## Debye temperature, Young's modulus and lattice parameter c of crystals of space group Cc that contain phosphorus: calculated values

The table lists the Debye temperature, Young's modulus and lattice parameter c of 13 crystals of space group Cc that contain phosphorus, which I calculated with PET-OMat-S in UPET.

```json
[
  {"crystal": "LiPSe2", "elastic Debye temperature (K)": 235.09, "Young's modulus (GPa)": 35, "c (Å)": 5.4961},
  {"crystal": "ScAlAsP", "elastic Debye temperature (K)": 265.36, "Young's modulus (GPa)": 44, "c (Å)": 6.9824},
  {"crystal": "CdPbAsP", "elastic Debye temperature (K)": 194.55, "Young's modulus (GPa)": 51, "c (Å)": 7.5406},
  {"crystal": "AlTlAsP", "elastic Debye temperature (K)": 266.97, "Young's modulus (GPa)": 78, "c (Å)": 7.1730},
  {"crystal": "In3AsP2", "elastic Debye temperature (K)": 271.86, "Young's modulus (GPa)": 75, "c (Å)": 7.3870},
  {"crystal": "Al3As2P", "elastic Debye temperature (K)": 421.15, "Young's modulus (GPa)": 104, "c (Å)": 6.9239},
  {"crystal": "Ga2InAsP2", "elastic Debye temperature (K)": 334.10, "Young's modulus (GPa)": 96, "c (Å)": 6.9831},
  {"crystal": "ZnSiAsP", "elastic Debye temperature (K)": 418.88, "Young's modulus (GPa)": 120, "c (Å)": 6.6350},
  {"crystal": "CdSnAsP", "elastic Debye temperature (K)": 250.03, "Young's modulus (GPa)": 67, "c (Å)": 7.3421},
  {"crystal": "TaNb3P4", "elastic Debye temperature (K)": 501.00, "Young's modulus (GPa)": 277, "c (Å)": 6.2023},
  {"crystal": "ZnSnAsP", "elastic Debye temperature (K)": 297.16, "Young's modulus (GPa)": 84, "c (Å)": 7.1356},
  {"crystal": "GaIn2AsP2", "elastic Debye temperature (K)": 299.51, "Young's modulus (GPa)": 85, "c (Å)": 7.1651},
  {"crystal": "Nb3AsP2", "elastic Debye temperature (K)": 490.51, "Young's modulus (GPa)": 249, "c (Å)": 6.2845}
]
```

At the top of the range in Debye temperature is TaNb3P4 with 501.00 K, at the bottom CdPbAsP with 194.55 K. The Debye temperature and the Young's modulus tend to go together: a higher Debye temperature mostly comes with a higher Young's modulus. This does not hold for LiPSe2 and CdPbAsP. With 235.09 K against 194.55 K, LiPSe2 has the higher Debye temperature, yet its Young's modulus is lower: 35 GPa against 51 GPa.